For 7 films with (111) faces, the table reports the density of states near the Fermi level and net spin moment per atom. These are calculated values: FLEUR was used with PBE throughout. The calculations use structures that had first been relaxed with PBEsol.

| crystal | crystal structure | film | DOS within 0.2 eV of the Fermi level (states/eV per atom) | net moment per atom (μB) |
|---|---|---|---|---|
| Co3W2Si4(111) | – | 9 Å, W at the surface | 0.5 | 0.154 |
| CuRu3(111) | Cu3Au type | 4.3 Å | 1.4 | 0.210 |
| Ni3Au2(111) | – | 10 Å, Au at the surface | 1.2 | 0.374 |
| Ni(111) | fcc | 6.0 Å | 1.8 | 0.651 |
| Fe3Ge(111) | – | 8 Å, Fe at the surface | 0.7 | 1.661 |
| Co(111) | fcc | 6.0 Å | 1.3 | 1.673 |
| Fe3Ni(111) | Cu3Au type | 10.0 Å | 1.2 | 1.865 |

The net spin moment per atom ranges from 0.154 μB for Co3W2Si4(111) to 1.865 μB for Fe3Ni(111). In this table, the density of states near the Fermi level and the net spin moment per atom show no clear relation to each other.